## Distance to the site's neighbours and change in volume per atom in molybdenum-doped crystals that contain nitrogen

Below you find the distance to the site's neighbours and change in volume per atom of 13 molybdenum-doped crystals that contain nitrogen. None of these values were measured. They were calculated with PBEsol in the unnamed plane-wave code.

| crystal | crystal structure | defect | mean distance to neighbours (Å) | change in volume (%) |
|---|---|---|---|---|
| ZrHf2CN2 | I4/mmm | Mo-doped, cell of 30 atoms | 2.26 | -1.4 |
| Zr2HfTiN4 | P2/m | Mo-doped, cell of 32 atoms | 2.25 | -1.2 |
| Zr3HfCN3 | Pmmm | Mo-doped, cell of 32 atoms | 2.30 | -0.9 |
| Zr2Hf3N5 | R-3m | Mo-doped, cell of 30 atoms | 2.27 | -0.8 |
| Ta3CN2 | R32 | Mo-doped, cell of 24 atoms | 2.21 | -0.7 |
| Mg2TaN3 | C2/m | Mo-doped, cell of 36 atoms | 2.09 | -0.6 |
| Zr3NbC2N2 | R-3m | Mo-doped, cell of 32 atoms | 2.23 | -0.6 |
| TaNbN2 | Cmc2_1 | Mo-doped, cell of 32 atoms | 2.21 | -0.5 |
| Ta3NbN4O4 | Cm | Mo-doped, cell of 48 atoms | 2.02 | -0.3 |
| HfWN2 | P-6m2 | Mo-doped, cell of 36 atoms | 2.16 | -0.1 |
| HfTi2CN2 | Imm2 | Mo-doped, cell of 30 atoms | 2.21 | 0.2 |
| Ti3NbCN3 | R3m | Mo-doped, cell of 32 atoms | 2.16 | 0.4 |
| V2N3 | P-3m1 | Mo-doped, cell of 35 atoms | 2.06 | 1.0 |

Let us start with the distance to the site's neighbours. Mo-doped Zr3HfCN3 has the largest distance to the site's neighbours in the table, at 2.30 Å. Mo-doped Ta3NbN4O4 has the smallest, at 2.02 Å. Now compare the change in volume per atom with the distance to the site's neighbours. Crystals with a larger change in volume per atom mostly have a smaller distance to the site's neighbours. This is a tendency, not a strict rule. The trend has exceptions, and Mo-doped HfTi2CN2 and Mo-doped Mg2TaN3 are one example. Mo-doped HfTi2CN2 has a larger change in volume per atom than Mo-doped Mg2TaN3 (0.2 % versus -0.6 %). Still, the distance to the site's neighbours of Mo-doped HfTi2CN2 is larger (2.21 Å versus 2.09 Å). Take the 5 crystals that contain zirconium. Their distance to the site's neighbours averages 2.26 Å. The other crystals average 2.14 Å.